# Results for single layers: mean nearest-neighbour distance and density of states near the Fermi level

This table gives computed mean nearest-neighbour distance and density of states near the Fermi level for 10 single layers. The calculations used PBE as implemented in GPAW.

| crystal | mean nearest-neighbour distance (Å) | DOS within 0.2 eV of the Fermi level (states/eV per atom) |
|---|---|---|
| TaBrN | 2.29 | 1.062 |
| AlCuPBr | 2.36 | 0.513 |
| AlGaCdS4 | 2.39 | 0.254 |
| NbCrS4 | 2.40 | 0.496 |
| TaMo2SeS5 | 2.44 | 0.340 |
| TiPtTe2S2 | 2.48 | 0.359 |
| NbCrSe4 | 2.53 | 0.410 |
| NbSn2Se5S | 2.61 | 0.221 |
| NbCrTe4 | 2.73 | 0.445 |
| TiMoTe4 | 2.75 | 0.719 |

The density of states near the Fermi level reaches its maximum of 1.062 states/eV per atom for TaBrN. Its minimum, 0.221 states/eV per atom, belongs to NbSn2Se5S. No systematic dependence of the density of states near the Fermi level on the mean nearest-neighbour distance appears in these data. For the 5 crystals that contain sulfur, the density of states near the Fermi level averages 0.334 states/eV per atom. For the others, it averages 0.630 states/eV per atom.